Maximum shift of a host atom and maximum gap near the Fermi level of point defects in crystals that contain sulfur

Calculations with PBE+D3(BJ), run in VASP 6.6.1, provide the maximum shift of a host atom and maximum gap near the Fermi level of the 10 point defects in crystals that contain sulfur listed below.

```
crystal     crystal structure                                                                        defect  max. shift of a host atom (Å)  max. gap near the Fermi level (eV)
HfSn3S8                    Cm                                     S vacancy (site 2 of 8), cell of 23 atoms                            1.2                               0.763
HfSn2SeS5                P3m1                                     S vacancy (site 2 of 5), cell of 35 atoms                            0.7                               0.636
SnSeS                    P3m1                                             Sn interstitial, cell of 37 atoms                            0.4                               0.279
Sb4SeS5                    Cm                                     S vacancy (site 2 of 5), cell of 29 atoms                            0.3                               0.225
Sb4Te5S                    P1                                    Sb vacancy (site 1 of 4), cell of 29 atoms                            0.2                               0.442
In2SeS                  P-3m1  In-on-S antisite, −1.5% biaxial strain in the (0001) plane, cell of 32 atoms                            0.2                               0.476
Mo2TeSeS2                P3m1                             Te-on-Mo antisite (next to 6 S), cell of 24 atoms                            0.1                               0.320
WSeS                    P-3m1                                                   S vacancy, cell of 23 atoms                            0.1                               0.457
Mo4TeSe4S3                 Cm                             Te-on-Se antisite (site 4 of 4), cell of 24 atoms                            0.1                               0.604
Sn2SeS3                  P3m1                              Se-on-S antisite (site 3 of 6), cell of 36 atoms                            0.0                               0.574
```

Of all the entries, the S vacancy in HfSn3S8 shows the largest maximum shift of a host atom (1.2 Å) and the Se-on-S antisite in Sn2SeS3 the smallest (0.0 Å). The maximum shift of a host atom and the maximum gap near the Fermi level show no evident connection across these crystals. Those 4 crystals in the table that contain tin average 0.6 Å in maximum shift of a host atom, while the others average 0.2 Å.